## Crystals that contain gallium, calculated volume per atom and band gap

The 11 crystals that contain gallium in the table come with their volume per atom and band gap. These are PBE results from the unnamed code. Note on the mass column: these values come from the formulas, not from the calculations.

| crystal | structure | mean atomic mass (u) | volume per atom (Å³) | band gap (eV) |
|---|---|---|---|---|
| GaAlP2 | Cm | 39.66 | 20.885 | 1.59 |
| Y3GaN4 | P-43m | 49.06 | 16.629 | 0.42 |
| Sc3AlGaN5 | Cmcm | 30.16 | 10.686 | 0.41 |
| AlGa5P6 | P31m | 46.79 | 20.871 | 1.40 |
| Ga4Ni | I4/mmm | 67.52 | 17.445 | 0.00 |
| Al5GaSb6 | P31m | 77.93 | 30.104 | 0.71 |
| Ga3InAs4 | Cm | 77.96 | 25.143 | 0.00 |
| GaIn2As2N | Imm2 | 77.20 | 22.370 | 0.00 |
| AlGaCo2 | P4/mmm | 53.64 | 11.773 | 0.00 |
| GaInBiP | R3m | 106.12 | 29.719 | 0.00 |
| Al3GaAsP3 | Cm | 39.81 | 21.511 | 1.55 |

Among the entries, 4 contain phosphorus. Their band gap averages 1.14 eV, while the other crystals average 0.22 eV. On the whole, the mean atomic mass is lower in crystals whose band gap is larger. Compare AlGa5P6 (band gap 1.40 eV, mean atomic mass 46.79 u) with Sc3AlGaN5 (band gap 0.41 eV, mean atomic mass 30.16 u). Here the crystal with the larger band gap has the higher mean atomic mass. The tendency also fails for Al5GaSb6 and AlGaCo2. Al5GaSb6 has a larger band gap than AlGaCo2 (0.71 eV vs. 0.00 eV). Its mean atomic mass, however, is higher than that of AlGaCo2 (77.93 u vs. 53.64 u).

With PBE, calculated volumes are usually slightly above measured ones. The densities are correspondingly slightly low.